**Calculated mean nearest-neighbour distance and density for crystals of space group P1**

The rows hold 12 crystals of space group P1. Their mean nearest-neighbour distance and density are calculated values, obtained with PET-OMat-S+D3(BJ) in UPET. The mean atomic masses need no calculation. The formulas fix them. These calculations do not show whether all of these crystals can be made. Some exist only on paper.

```
crystal         mean nearest-neighbour distance (Å)  mean atomic mass (u)  density (g/cm³)
Mg2Cd2HgTe2Se3                                 2.63                  96.6            5.324
Ga4Te5Se                                       2.55                  99.6            5.526
Mg3ZnTeSe3                                     2.53                  62.9            3.919
Mg3Zn5Te2Se6                                   2.50                  70.6            4.629
YTaBr5Cl3                                      2.49                  77.6            4.124
Ga5Sb3AsP                                      2.48                  82.0            5.313
Al3InSe4                                       2.47                  64.0            4.171
YTaBr2Cl6                                      2.42                  64.2            3.632
InCuTeS                                        2.41                  84.5            5.619
GeSeS                                          2.29                  61.2            4.143
ZnCdAsPS6                                      2.21                  47.6            3.725
Si6Ge3Sn3N16                                   1.77                  34.5            4.642
```

The mean nearest-neighbour distance of Mg2Cd2HgTe2Se3 is the largest here, at 2.63 Å. That of Si6Ge3Sn3N16 is the smallest, at 1.77 Å. Mean nearest-neighbour distance and mean atomic mass go together, as a rule. A larger mean nearest-neighbour distance mostly comes with a higher mean atomic mass. One exception is Mg3ZnTeSe3. Its mean nearest-neighbour distance is larger than that of InCuTeS, 2.53 Å against 2.41 Å. Yet its mean atomic mass is lower, 62.9 u against 84.5 u. Ga4Te5Se and Mg3ZnTeSe3 have nearly the same mean nearest-neighbour distance, 2.55 Å and 2.53 Å. Their mean atomic mass differs clearly, 99.6 u against 62.9 u.